### Calculated formation energy, density and mean nearest-neighbour distance of crystals of three elements

The following entries cover 7 crystals of three elements. Their formation energy, density and mean nearest-neighbour distance are calculated values, obtained with PBE in VASP 6.6.1. Densities from PBE are usually slightly too low, as the volumes it gives are a little larger than measured.

| crystal | structure | formation energy (eV/atom) | density (g/cm³) | mean nearest-neighbour distance (Å) |
|---|---|---|---|---|
| ZnCd3O4 | Imm2 | -1.062 | 6.4 | 2.179 |
| LaAuO2 | P6_3/mmc | -2.238 | 7.8 | 2.126 |
| Ni2SiGe | Pm | -0.323 | 7.2 | 2.367 |
| Sr2Cd5Pt5 | P-6m2 | -0.465 | 10.9 | 2.882 |
| Ni7IrSi4 | P-3m1 | -0.503 | 8.7 | 2.348 |
| Al4AuPd | R-3m | -0.532 | 6.3 | 2.565 |
| AgAu2Sn | F-43m | -0.026 | 13.0 | 2.949 |

The formation energy ranges from -2.238 eV/atom for LaAuO2 to -0.026 eV/atom for AgAu2Sn. As a rule, though not without exceptions, the crystals whose mean nearest-neighbour distance is larger also have the higher formation energy. The tendency does not hold for Sr2Cd5Pt5 and Ni2SiGe. With a mean nearest-neighbour distance of 2.882 Å, Sr2Cd5Pt5 exceeds Ni2SiGe (2.367 Å), while its formation energy of -0.465 eV/atom is lower than the -0.323 eV/atom of Ni2SiGe.